Computed effective electron mass, formation energy, mean nearest-neighbour distance and bulk modulus of crystals that contain gallium

The table lists effective electron mass, formation energy, mean nearest-neighbour distance and bulk modulus for 15 crystals that contain gallium. I calculated every value with r2SCAN, running the unnamed code.

```
crystal,electron mass (mₑ),formation energy (eV/atom),mean nearest-neighbour distance (Å),bulk modulus (GPa)
Ca2GaAgSe4 (I-42m),0.2,-1.243,2.5616,42.11
AlGa2In3As3P3 (P31m),0.1,-0.402,2.4784,68.88
Ga4SbAsP2 (Pm),0.1,-0.366,2.4080,72.25
GaAlAs2 (P-4m2),0.1,-0.544,2.4556,74.17
Ga6P5N (P31m),0.1,-0.467,2.1892,98.34
Y2AlGaO6 (R3),2.6,-3.281,1.9657,151.37
Ga2InB3P3N3 (P31m),0.2,-0.421,1.7929,159.91
AlGa2In3N6 (P31m),0.1,-0.442,1.9675,162.80
GaCuO2 (R-3m),0.5,-1.510,1.8844,174.84
ScGa5N6 (R3),0.2,-0.828,1.9571,183.77
ScGaIn2O6 (R3),0.3,-2.366,2.0247,187.52
LuGa2InO6 (P-3m1),0.3,-2.467,1.9887,194.42
Y2Sc5GaN8 (P4/mmm),0.3,-1.791,2.2207,196.91
LaYGa2O6 (P4/mmm),0.6,-2.837,2.0671,204.29
ScAlGaInO6 (R3),0.4,-2.697,1.9634,208.26
```

- On the whole, the bulk modulus falls as the formation energy rises in this table.
- Against this, Ga2InB3P3N3 has a higher formation energy than Ca2GaAgSe4 (-0.421 eV/atom against -1.243 eV/atom), while its bulk modulus is higher: 159.91 GPa against 42.11 GPa.
- A mean bulk modulus of 71.77 GPa holds for the 3 crystals that contain arsenic, compared with 163.71 GPa for the others.
- Of all the crystals here, ScAlGaInO6 has the highest bulk modulus (208.26 GPa) and Ca2GaAgSe4 the lowest (42.11 GPa).